# Computed elastic constant C33, Young's modulus, elastic constant C11 and density for crystals that contain tin

For 12 crystals that contain tin, the table gives elastic constant C33, Young's modulus, elastic constant C11 and density as calculated with PBE+D3(BJ) in the unnamed code.

| crystal | structure | C33 (GPa) | Young's modulus (GPa) | C11 (GPa) | density (g/cm³) |
|---|---|---|---|---|---|
| ZrSn3S8 | P-3m1 | 32 | 53.7 | 115.5 | 4.33 |
| GeSn2Se6 | P-31m | 32 | 49.7 | 109.5 | 5.87 |
| ZrSnS4 | P-3m1 | 37 | 61.5 | 132.4 | 4.22 |
| Hf3SnSe8 | P-3m1 | 38 | 49.7 | 97.7 | 7.16 |
| HfSnTe4 | P-3m1 | 39 | 37.5 | 71.5 | 7.41 |
| SnO | P4/nmm | 40 | 64.2 | 93.3 | 6.38 |
| Ti2SnS6 | P-3m1 | 42 | 68.8 | 142.9 | 3.81 |
| VSnSe4 | P-3m1 | 43 | 48.8 | 98.6 | 6.00 |
| WSnSeS3 | P3m1 | 47 | 56.7 | 140.0 | 6.56 |
| ZrNb2SnS8 | P3m1 | 49 | 74.3 | 146.6 | 4.46 |
| SnTeSe | P3m1 | 68 | 22.3 | 80.1 | 6.65 |
| Mg2SiSnO6 | R3 | 259 | 240.5 | 346.4 | 4.81 |

The Young's modulus is highest for Mg2SiSnO6 (240.5 GPa) and lowest for SnTeSe (22.3 GPa). On the whole, the crystals with a higher Young's modulus are also those with a higher elastic constant C11, with some exceptions. Compare SnO with ZrSn3S8: SnO has the higher Young's modulus, 64.2 GPa against 53.7 GPa, and still its elastic constant C11 (93.3 GPa) is lower than that of ZrSn3S8 (115.5 GPa).